**Table of molybdenum vacancies with defect formation energy and density of states near the Fermi level**

The defect formation energy and density of states near the Fermi level of 9 molybdenum vacancies are given below. Each value is a calculated result. The calculations used r2SCAN+D3(BJ) in GPAW 26.7.0.

| crystal | crystal structure | defect | defect formation energy (eV) | DOS within 0.4 eV of the Fermi level (states/eV per atom) |
|---|---|---|---|---|
| NbMoTeSe3 | P3m1 | Mo vacancy, cell of 23 atoms | 5.348 | 0.76 |
| NbMoSe4 | P-6m2 | Mo vacancy, cell of 23 atoms | 5.539 | 0.70 |
| NbWMo2Se8 | Pmm2 | Mo vacancy (site 1 of 2), cell of 23 atoms | 5.641 | 0.55 |
| NbMo3Se8 | P-6m2 | Mo vacancy (site 1 of 2), cell of 35 atoms | 5.793 | 0.45 |
| NbMoSe2S2 | P-6m2 | Mo vacancy, cell of 23 atoms | 5.527 | 0.67 |
| TiMoS4 | R3m | Mo vacancy, cell of 23 atoms | 6.397 | 0.43 |
| TaMoS4 | P-6m2 | Mo vacancy, cell of 23 atoms | 7.095 | 0.66 |
| ReMo3S8 | Pmm2 | Mo vacancy (site 3 of 3), cell of 23 atoms | 6.852 | 0.59 |
| ZrWMo2S8 | Pmm2 | Mo vacancy (site 1 of 2), cell of 23 atoms | 4.356 | 0.17 |

No clear link between the density of states near the Fermi level and the defect formation energy appears in this table. The highest defect formation energy belongs to the Mo vacancy in TaMoS4, with 7.095 eV. The lowest belongs to the Mo vacancy in ZrWMo2S8, with 4.356 eV.

We treat neutral defects only. Atoms are exchanged with the pure elements in the energies given.